Density of states near the Fermi level, change in volume per atom and distance to the site's neighbours of point defects in crystals that contain carbon

Computed with PBEsol (GPAW 26.7.0): density of states near the Fermi level, change in volume per atom and distance to the site's neighbours for 7 point defects in crystals that contain carbon.

```
crystal  crystal structure                      defect  DOS within 0.4 eV of the Fermi level (states/eV per atom)  change in volume (%)  mean distance to neighbours (Å)
V3WC4                Pm-3m                     12.5% B                                                       0.50                  0.97                           2.1683
W2C                  P-31m   S-doped, cell of 27 atoms                                                       0.46                  3.01                           2.3401
NbSiC2               P-4m2   P-doped, cell of 32 atoms                                                       0.49                  2.50                           2.3700
HfTaC2                R-3m   W-doped, cell of 28 atoms                                                       0.28                 -0.60                           2.2148
TaC              rock salt  Nb-doped, cell of 32 atoms                                                       0.31                  0.00                           2.2306
TaNbC2               P-6m2  Bi-doped, cell of 32 atoms                                                       0.33                  2.77                           2.3150
Re2C              P6_3/mmc                      25% Ag                                                       0.52                  4.89                           2.3611
```

Where the density of states near the Fermi level is higher, the change in volume per atom is mostly larger as well. One exception is V3WC4 with 12.5% B. Its density of states near the Fermi level is higher than that of S-doped W2C (0.50 states/eV per atom vs 0.46 states/eV per atom), but its change in volume per atom is smaller (0.97 % vs 3.01 %). At 0.52 states/eV per atom, the density of states near the Fermi level of Re2C with 25% Ag is the highest here. The density of states near the Fermi level of W-doped HfTaC2, 0.28 states/eV per atom, is the lowest.